The table lists the minimum direct gap and electron affinity of 10 films with (100) faces, calculated with PBEsol+D3(BJ) in GPAW 26.7.0. Before these calculations, we relax all crystal structures with PBE.

\begin{tabular}{lrrrr}
\hline
crystal & crystal structure & film & minimum direct gap (eV) & electron affinity (eV) \\
\hline
Ga3BiAs2(100) & I-4m2 & 4.2 Å & 0.6 & 3.7 \\
Al2Ga3As3P2(100) & Imm2 & 6.0 Å & 0.6 & 5.0 \\
AlGa2As3(100) & Imm2 & 6.1 Å & 0.8 & 4.8 \\
BiSbSe3(100) & Pnma & 5.8 Å & 1.2 & 4.4 \\
Cd3TeSeS(100) & Imm2 & 6.6 Å & 1.2 & 4.2 \\
Ag2IBr(100) & P4/nmm & 8.6 Å & 1.4 & 4.4 \\
GeO2(100) & rutile & 11.2 Å & 1.7 & 6.6 \\
Zn2CdS3(100) & I-4m2 & 5.9 Å & 2.0 & 4.0 \\
GaInP2(100) & Pmn2\_1 & 4.0 Å & 2.0 & 3.8 \\
SiGeO4(100) & Cmmm & 15.3 Å & 2.3 & 5.6 \\
\hline
\end{tabular}

For the 3 crystals that contain arsenic, the mean minimum direct gap comes to 0.7 eV. The remaining crystals average 1.7 eV. In this table, the electron affinity and the minimum direct gap show no clear relation.